**Band gap and ionisation energy of films that contain gallium**

We calculated the band gap and ionisation energy of 8 films that contain gallium with r2SCAN+D3(BJ), using GPAW 26.7.0, and collected the results in the table. The structures used here come from an earlier relaxation with r2SCAN, a different method.

```
crystal          crystal structure   film  band gap (eV)  ionisation energy (eV)
Ga2O3(0001)                   R-3c  6.7 Å          3.752                     7.3
GaInAs2(11-20)                 R3m  4.2 Å          1.934                     5.5
AlGaInP3(010)                   Cm  7.9 Å          1.711                     5.7
Ga2Te5(100)                   I4/m  7.9 Å          1.510                     5.6
AlGa2As2P(010)                Imm2  7.9 Å          1.414                     5.5
AlGa4As5(010)                   Cm  8.1 Å          1.369                     5.3
AlGaPN(11-20)                 P3m1  8.7 Å          1.099                     5.2
AlGa2SbAs2(100)              I-4m2  8.2 Å          1.046                     5.0
```

In most cases a crystal with a higher ionisation energy than another also has a larger band gap. Not every pair follows this. For Ga2Te5(100) and GaInAs2(11-20) the ionisation energy is 5.6 eV and 5.5 eV, and the band gap is 1.510 eV and 1.934 eV, so Ga2Te5(100) has the higher ionisation energy but the smaller band gap.